### Crystals that contain germanium, calculated minimum optical phonon frequency and maximum zone-centre phonon frequency without LO shift

We calculated the minimum optical phonon frequency and maximum zone-centre phonon frequency without LO shift of 14 crystals that contain germanium with GFN1-xTB, using tblite. The results are collected in the table.

<table>
<tr><th>crystal</th><th>min. optical phonon at Γ (cm⁻¹)</th><th>max. phonon at Γ, no LO shift (cm⁻¹)</th></tr>
<tr><td>Ge3Sn (Cmcm)</td><td>38</td><td>246</td></tr>
<tr><td>Ge7Sn5 (P3)</td><td>30</td><td>248</td></tr>
<tr><td>GeSn (R-3m)</td><td>40</td><td>269</td></tr>
<tr><td>SiGe5 (P3m1)</td><td>48</td><td>317</td></tr>
<tr><td>SiGe10Sn (Pm)</td><td>38</td><td>318</td></tr>
<tr><td>SiGeSn2 (P-4m2)</td><td>19</td><td>339</td></tr>
<tr><td>Si4Ge7Sn3 (R3m)</td><td>24</td><td>345</td></tr>
<tr><td>SiGe (Amm2)</td><td>59</td><td>407</td></tr>
<tr><td>Si3Ge3Sn2 (P3m1)</td><td>29</td><td>413</td></tr>
<tr><td>Si7Ge2Sn7 (P3m1)</td><td>17</td><td>450</td></tr>
<tr><td>Si5GeSn2 (R3m)</td><td>25</td><td>496</td></tr>
<tr><td>Ge5C3 (P-43m)</td><td>113</td><td>513</td></tr>
<tr><td>HfSi4GeN8 (F-43m)</td><td>134</td><td>868</td></tr>
<tr><td>GeC11 (P-6m2)</td><td>-934</td><td>2217</td></tr>
</table>

Sorting the crystals by minimum optical phonon frequency did not bring the maximum zone-centre phonon frequency without LO shift into any clear order. A negative entry in the phonon table marked an imaginary frequency, and such an entry showed that the structure was not stable in this form.